Crystals of space group P-6m2 that contain sulfur: density of states near the Fermi level and lattice parameter a

The values of density of states near the Fermi level and lattice parameter a in the table come from r2SCAN+rVV10 calculations in VASP on 12 crystals of space group P-6m2 that contain sulfur.

| crystal | DOS within 0.2 eV of the Fermi level (states/eV per atom) | a (Å) |
|---|---|---|
| VWSe2S2 | 0.243 | 3.245 |
| ReSnS4 | 0.333 | 3.420 |
| ReWTe2S2 | 0.276 | 3.403 |
| HfTeS | 0.353 | 3.675 |
| MgPbS2 | 0.147 | 4.054 |
| TaMoS4 | 0.373 | 3.254 |
| VSnSe2S2 | 0.635 | 3.480 |
| ReTeS | 0.807 | 3.369 |
| NbWTe2S2 | 0.774 | 3.331 |
| MnTeS | 0.301 | 3.566 |
| ZrReTe2S2 | 0.907 | 3.416 |
| NbMoS4 | 0.423 | 3.262 |

In this table, the lattice parameter a and the density of states near the Fermi level show no clear relation. The lattice parameter a barely separates ReWTe2S2 (3.403 Å) from ZrReTe2S2 (3.416 Å), yet their density of states near the Fermi level differs clearly, at 0.276 states/eV per atom and 0.907 states/eV per atom. The lattice parameter a reaches its maximum for MgPbS2 (4.054 Å) and its minimum for VWSe2S2 (3.245 Å).